The table lists the lattice parameter c and density of states near the Fermi level of 8 crystals of space group C2/m that contain nitrogen. All values were calculated with vdW-DF-cx in SIESTA.

```
crystal   c (Å)  DOS within 0.2 eV of the Fermi level (states/eV per atom)
WN       5.4808                                                       0.20
HfMoN2   5.1442                                                       0.24
ZrHfN2   5.4649                                                       0.26
HfTa3N4  5.1019                                                       0.31
HfTiN2   5.2556                                                       0.32
HfW3N4   4.9680                                                       0.38
HfNb3N4  5.1295                                                       0.38
HfRu3N4  4.8942                                                       0.64
```

There is a trend. A higher density of states near the Fermi level tends to go with a smaller lattice parameter c. ZrHfN2 has a higher density of states near the Fermi level than HfMoN2 (0.26 states/eV per atom against 0.24 states/eV per atom). Yet its lattice parameter c is larger: 5.4649 Å against 5.1442 Å.